Calculated volume per atom, shear modulus and band gap of crystals of three elements

Calculated values of volume per atom, shear modulus and band gap for 8 crystals of three elements follow. Method: vdW-DF2. Program: VASP.

```
crystal	structure	volume per atom (Å³)	shear modulus (GPa)	band gap (eV)
MnCoF6	R-3	12.426	31.89	0.516
MnNiF6	R-3	12.046	35.67	1.215
Si7SnC8	F-43m	11.593	161.50	1.896
Si7PbC8	F-43m	11.840	150.05	1.907
Si7GeC8	F-43m	11.086	180.47	2.001
LiBS2	I-42d	15.407	40.83	2.859
Mg4SeO3	Pm-3m	13.236	71.81	3.056
CSO	R3m	21.598	3.88	4.499
```

CSO sits at the bottom in shear modulus with 3.88 GPa. Si7GeC8 sits at the top with 180.47 GPa. In most cases, the volume per atom is smaller where the shear modulus is higher.

LiBS2 runs against this: its shear modulus is higher than that of MnCoF6 (40.83 GPa against 31.89 GPa), yet its volume per atom is larger (15.407 Å³ against 12.426 Å³). Mean shear modulus: 164.01 GPa for the 3 crystals that contain silicon, 36.82 GPa for the rest.